We calculated the maximum shift of a host atom and outward shift of the neighbours of 12 point defects in crystals that contain iron with EAM. The runs were done in LAMMPS 22 Jul 2025. The table below collects the results.

```
crystal,crystal structure,defect,max. shift of a host atom (Å),mean outward shift of neighbours (Å)
Fe,I4/mmm,"Fe vacancy, −1% biaxial strain in the (001) plane, cell of 31 atoms",0.357,-0.10
Fe3Pt,Cu3Au type,"Fe vacancy (site 1 of 2), cell of 31 atoms",0.166,-0.03
Fe4Co3Ni,I4/mmm,"Co vacancy (site 1 of 2), cell of 31 atoms",0.090,-0.08
Fe7Co6Ni,P2/m,"Co vacancy (site 2 of 3), cell of 27 atoms",0.081,-0.08
ZrFe2,cubic Laves,"Fe vacancy, cell of 23 atoms",0.056,-0.05
Fe2Ni,I4/mmm,"Ni vacancy, −0.5% biaxial strain in the (001) plane, cell of 26 atoms",0.045,-0.02
Fe4CoNi2Pd,Amm2,"Fe-on-Pd antisite, cell of 32 atoms",0.044,-0.04
FeCo2Pt,Pmmm,"Fe-on-Pt antisite, cell of 32 atoms",0.041,-0.03
FeCoNi6,P4/mmm,"Ni vacancy (next to 4 Co and 8 Ni), cell of 31 atoms",0.034,-0.03
Fe2Co3Cu3,P4mm,"Fe-on-Cu antisite (next to 2 Co, 6 Cu and 4 Fe), cell of 32 atoms",0.025,-0.01
FeNi6Pt,Fm-3m,"Ni-on-Pt antisite, cell of 32 atoms",0.021,-0.02
Fe6NiPt,Fm-3m,"Fe-on-Ni antisite, cell of 32 atoms",0.004,0.00
```

The outward shift of the neighbours spans from -0.10 Å for the Fe vacancy in Fe to 0.00 Å for the Fe-on-Ni antisite in Fe6NiPt. We observe an inverse trend between the outward shift of the neighbours and the maximum shift of a host atom. Exceptions may occur. Compare the Fe vacancy in Fe3Pt with the Fe vacancy in ZrFe2. The outward shift of the neighbours is larger for the Fe vacancy in Fe3Pt (-0.03 Å against -0.05 Å). The maximum shift of a host atom is larger for the Fe vacancy in Fe3Pt (0.166 Å against 0.056 Å). The mean outward shift of the neighbours is -0.02 Å over the 4 crystals that contain platinum. It is -0.05 Å over the remaining crystals.